## Computed densities of states near the Fermi level for crystals of the NiAs type

Computed with r2SCAN (GPAW): densities of states near the Fermi level for 8 crystals of the NiAs type. All structures had been relaxed with PBE before these runs. The mean atomic mass needs no calculation, just the formula.

| crystal | DOS within 0.2 eV of the Fermi level (states/eV per atom) | mean atomic mass (u) |
|---|---|---|
| HfSi | 0.3 | 103 |
| HfN | 0.3 | 96 |
| CuSn | 0.3 | 91 |
| ZrAs | 0.5 | 83 |
| InP | 0.3 | 73 |
| FeSe | 1.1 | 67 |
| NbP | 0.4 | 62 |
| VP | 0.6 | 41 |

The mean atomic mass and the density of states near the Fermi level tend to move in opposite directions: higher mean atomic mass, lower density of states near the Fermi level. Compare ZrAs and InP: the mean atomic mass of ZrAs is higher (83 u against 73 u), while its density of states near the Fermi level is higher (0.5 states/eV per atom against 0.3 states/eV per atom).